Computed values of minimum direct gap, electron affinity and ionisation energy for films with (010) faces

The following table contains the minimum direct gap, electron affinity and ionisation energy of 8 films with (010) faces. All values are calculated, using SCAN in VASP. The geometries were not relaxed in these calculations but taken from an earlier relaxation with PBEsol.

| crystal | crystal structure | film | minimum direct gap (eV) | electron affinity (eV) | ionisation energy (eV) |
|---|---|---|---|---|---|
| SiGe(010) | Imm2 | 19.4 Å, H-capped | 0.7 | 3.946 | 4.5 |
| Cu2SnS3(010) | Cc | 11.4 Å | 0.2 | 4.850 | 5.1 |
| GeSnN2(010) | Ima2 | 11.5 Å | 1.2 | 3.863 | 4.6 |
| CsI3(010) | Pnma | 10.2 Å | 2.1 | 3.754 | 5.8 |
| Rb2S(010) | Pnma | 10.1 Å | 2.0 | 0.938 | 3.0 |
| ZnCd2SeS2(010) | Imm2 | 12.2 Å | 1.9 | 4.107 | 6.0 |
| GaIn3N4(010) | Cm | 3.4 Å | 1.6 | 4.168 | 5.6 |
| NaLiSb2Se4(010) | Cm | 11.5 Å | 0.5 | 4.417 | 4.9 |

In most cases, a crystal with a larger electron affinity has a smaller minimum direct gap. The tendency does not hold for ZnCd2SeS2(010) and GeSnN2(010). Although the electron affinity of ZnCd2SeS2(010) is larger (4.107 eV, compared with 3.863 eV), its minimum direct gap of 1.9 eV is larger than the 1.2 eV of GeSnN2(010). The same departure is seen for GaIn3N4(010) relative to SiGe(010). Although GaIn3N4(010) has the larger electron affinity (4.168 eV against 3.946 eV for SiGe(010)), its minimum direct gap, 1.6 eV, is larger than that of SiGe(010), which is 0.7 eV. Of the crystals in the table, CsI3(010) has the largest minimum direct gap (2.1 eV) and Cu2SnS3(010) the smallest (0.2 eV).